Calculated values of Young's modulus, formation energy, longitudinal speed of sound and transverse speed of sound for crystals that contain silver

The table lists the Young's modulus, formation energy, longitudinal speed of sound and transverse speed of sound of 13 crystals that contain silver, which we calculate with PET-OMAD-S in UPET.

```
crystal      structure  Young's modulus (GPa)  formation energy (eV/atom)  longitudinal speed of sound (km/s)  transverse speed of sound (km/s)
Al2CuAg             Cm                  99.49                       −0.10                                 4.9                              2.41
AlCuAg2         P4/mmm                  97.50                       −0.07                                 4.4                              2.04
Al3CuAg             Cm                  90.73                       −0.07                                 5.1                              2.46
Al4Ag3          I4/mmm                  89.61                       −0.03                                 4.7                              2.30
Zr4AgAu         P4/mmm                  77.93                       −0.27                                 4.0                              1.77
MgAg         CsCl type                  71.72                       −0.24                                 4.1                              2.09
AlGa3Ag4S8          C2                  55.32                       −0.58                                 4.6                              2.10
Al3GaAg4S8          C2                  52.95                       −0.70                                 4.8                              2.14
CdCuAgGeTe4        I-4                  44.20                       −0.11                                 3.4                              1.65
BeAg2SiS4           C2                  42.82                       −0.48                                 4.4                              1.91
Mg2AlAgTe4       I-42m                  38.88                       −0.55                                 3.6                              1.79
K3AgBr4          Pm-3m                  21.76                       −1.40                                 2.8                              1.53
La3ZnAg2         P-3m1                  20.40                       −0.34                                 2.9                              0.98
```

Crystals with a higher formation energy mostly have a higher Young's modulus as well. La3ZnAg2 and Al3GaAg4S8 go against this tendency: La3ZnAg2 has the higher formation energy (−0.34 eV/atom against −0.70 eV/atom), yet its Young's modulus is lower, 20.40 GPa against 52.95 GPa. A second exception involves Al4Ag3 and Al2CuAg: Al4Ag3 has the higher formation energy (−0.03 eV/atom against −0.10 eV/atom), yet its Young's modulus is lower than that of Al2CuAg (89.61 GPa against 99.49 GPa). We split the table into the 4 crystals that contain copper and the others. The mean formation energy is −0.09 eV/atom for the first group and −0.51 eV/atom for the second. The formation energy ranges from −1.40 eV/atom for K3AgBr4 to −0.03 eV/atom for Al4Ag3.